Here are the substitution energy, distance to the site's neighbours and change in volume per atom of 18 point defects in crystals that contain sulfur. None of these values is taken from experiment: each comes from my own SevenNet-0+D3(BJ) calculation in SevenNet.

```
crystal	crystal structure	defect	substitution energy (eV)	mean distance to neighbours (Å)	change in volume (%)
Bi2Te2S	R-3m	Si-doped, cell of 35 atoms	0.943	2.93	-1.4
BiSBr	Pnma	Cd-doped, cell of 24 atoms	0.509	2.78	-1.0
W2Se3S	P-6m2	I-doped, cell of 36 atoms	0.751	2.76	1.4
Sb4Se3S3	Pm	As-doped, cell of 40 atoms	1.087	2.72	0.7
WMoSe2S2	P3m1	Sb-doped, cell of 24 atoms	1.019	2.71	2.0
WSeS	P3m1	Sb-doped, cell of 36 atoms	1.103	2.70	0.9
CdHgSeS	R3m	Sb-doped, −1.5% biaxial strain in the (0001) plane, cell of 28 atoms	0.244	2.66	1.1
In4TeSe2S	P3m1	P-doped, cell of 32 atoms	0.788	2.51	-1.4
HfSn3SeS7	R3m	Ga-doped, cell of 48 atoms	0.047	2.51	-0.8
SnS2	CdI2 type	Ga-doped, cell of 27 atoms	0.174	2.50	-1.1
ZrHfS4	C2/m	Nb-doped, cell of 36 atoms	2.115	2.48	-1.4
Mo4Se3S5	P3m1	W-doped, cell of 36 atoms	0.174	2.47	0.1
MoSnS4	P-6m2	P-doped, cell of 24 atoms	1.114	2.45	-0.1
MgIn4HgS8	F-43m	Au-doped, cell of 56 atoms	0.410	2.44	-0.8
Ga3Se2S	P3m1	P-doped, cell of 36 atoms	1.270	2.37	-0.3
Ga4Se3S	P3m1	Fe-doped, +2% biaxial strain in the (0001) plane, cell of 32 atoms	1.659	2.33	-1.3
Li3PS4	Fmm2	Ge-doped, −0.75% biaxial strain in the (110) plane, cell of 32 atoms	0.372	2.23	1.5
Al2CdS4	I-4	Si-doped, cell of 35 atoms	1.234	2.15	-0.6
```

I looked for a connection between the distance to the site's neighbours and the substitution energy but see none that is clear. I average the distance to the site's neighbours separately: 2.72 Å for the 3 crystals that contain tungsten, and 2.50 Å for the rest.

The defect energies are for neutral defects, with atoms exchanged with the pure elements.